This page collects calculated values of elastic constant C13, density, elastic constant C44 and shear modulus for 14 crystals that contain copper. All calculations were carried out in UPET with PET-OMat-S.

| crystal | structure | C13 (GPa) | density (g/cm³) | C44 (GPa) | shear modulus (GPa) |
|---|---|---|---|---|---|
| TiNb2Cu6Pt | P4mm | 136 | 9.61 | 91.50 | 46.84 |
| Zr2CuAgSi4 | P-4m2 | 76 | 5.93 | 87.68 | 73.66 |
| LaCoCuSi2 | I-4m2 | 82 | 6.34 | 79.79 | 63.02 |
| Nb2Cu3 | P4/nmm | 132 | 8.64 | 78.50 | 39.10 |
| Al5Cu5Ru2 | R3 | 87 | 6.69 | 57.28 | 43.18 |
| Al3CuAs2Se2 | P-4m2 | 50 | 4.11 | 44.24 | 34.04 |
| Zn2InCuS4 | I-42m | 56 | 4.34 | 42.54 | 29.88 |
| CoCuAg | P3m1 | 78 | 9.35 | 36.50 | 44.39 |
| TiNbCu | P4/nmm | 100 | 7.19 | 29.11 | 35.23 |
| MnCo2CuGe2 | P-3m1 | 86 | 8.48 | 26.66 | 40.53 |
| MnCuAgSiTe4 | I-4 | 37 | 5.43 | 23.19 | 16.98 |
| MnIn2FeCu4 | R-3m | 68 | 8.44 | 20.94 | 24.51 |
| Cu2PI | R-3m | 45 | 6.47 | 14.20 | 19.87 |
| BaNiCu2 | R3m | 22 | 6.38 | 10.02 | 21.70 |

- Among the crystals listed, TiNb2Cu6Pt has the highest density, at 9.61 g/cm³, while Al3CuAs2Se2 has the lowest, at 4.11 g/cm³.
- The elastic constants C13 and densities broadly follow each other: where the elastic constant C13 is higher, the density is mostly higher too.
- One departure concerns Zn2InCuS4 and BaNiCu2. The elastic constant C13 is 56 GPa for Zn2InCuS4 and 22 GPa for BaNiCu2, while the density is 4.34 g/cm³ and 6.38 g/cm³ respectively, so the density of Zn2InCuS4 is lower despite the higher elastic constant C13.
- A further exception is TiNbCu compared with CoCuAg: the elastic constant C13 of TiNbCu is higher (100 GPa against 78 GPa), yet its density is lower (7.19 g/cm³ against 9.35 g/cm³).
- A mean density of 8.48 g/cm³ is found for the 3 crystals that contain niobium, against 6.54 g/cm³ for all other entries.